## Lattice parameter a, density and density of states near the Fermi level of crystals with the cubic Laves structure that contain aluminium

Calculations with PBE in CP2K 2026.2 gave the lattice parameter a, density and density of states near the Fermi level of 7 crystals with the cubic Laves structure that contain aluminium shown in the table.

| crystal | a (Å) | density (g/cm³) | DOS within 0.2 eV of the Fermi level (states/eV per atom) |
|---|---|---|---|
| HfAl2 | 7.4590 | 7.441 | 0.327 |
| CaAl2 | 8.0130 | 2.428 | 0.456 |
| BaAl2 | 8.5516 | 4.063 | 0.554 |
| LuAl2 | 7.7362 | 6.568 | 0.577 |
| YAl2 | 7.8696 | 3.894 | 0.584 |
| ScAl2 | 7.5702 | 3.029 | 0.603 |
| LaAl2 | 8.1743 | 4.691 | 0.649 |

Density of states near the Fermi level and lattice parameter a show no clear relation in this table.